Listed are 6 sheets that contain iodine with their electron affinity and energy above the bulk, as calculated in SIESTA 5.4.2 with LDA.

\begin{tabular}{lrrr}
\hline
crystal & form & electron affinity (eV) & energy above the bulk (J/m²) \\
\hline
ZrIN & 2 layers & 4.7 & 0.22 \\
HfIN & single layer & 4.3 & 0.16 \\
PbI2 & 4 layers & 4.0 & 0.17 \\
YIO & 2 layers & 3.0 & 0.18 \\
MgI2 & 3 layers & 2.9 & 0.14 \\
MgIBr & single layer & 2.4 & 0.19 \\
\hline
\end{tabular}

No clear relation between energy above the bulk and electron affinity was found in this table. Of the crystals listed, ZrIN had the highest energy above the bulk, 0.22 J/m², and MgI2 the lowest energy above the bulk, 0.14 J/m².